# Calculated lattice parameter a, Debye temperature and shear modulus of crystals of space group P-4m2 that contain sulfur

The table lists the lattice parameter a, Debye temperature and shear modulus of 10 crystals of space group P-4m2 that contain sulfur, which we calculate with PET-OMAD-S in UPET.

```
crystal	a (Å)	elastic Debye temperature (K)	shear modulus (GPa)
ZnCd2HgS4	4.0236	221.5	20
Zn2SeS	3.8859	304.9	31
Hg2SeS	4.2415	146.7	13
MgZnS2	3.8830	332.9	23
CuInS2	3.9104	268.6	24
Mg2SeS	4.0979	263.2	14
CdHgS2	4.1436	182.4	16
Zn2TeS	4.0451	275.8	29
Be2SeS	3.5266	535.0	57
Cd2SeS	4.2093	190.0	15
```

Crystals with a larger lattice parameter a mostly have a lower shear modulus. Zn2TeS departs from this tendency. Its lattice parameter a is larger than that of MgZnS2 (4.0451 Å against 3.8830 Å), but its shear modulus is higher (29 GPa against 23 GPa).

Going down the group in the series Zn2SeS 31 GPa, Cd2SeS 15 GPa, Hg2SeS 13 GPa, we see the shear modulus decrease step by step. The shear modulus is highest for Be2SeS, at 57 GPa, and lowest for Hg2SeS, at 13 GPa.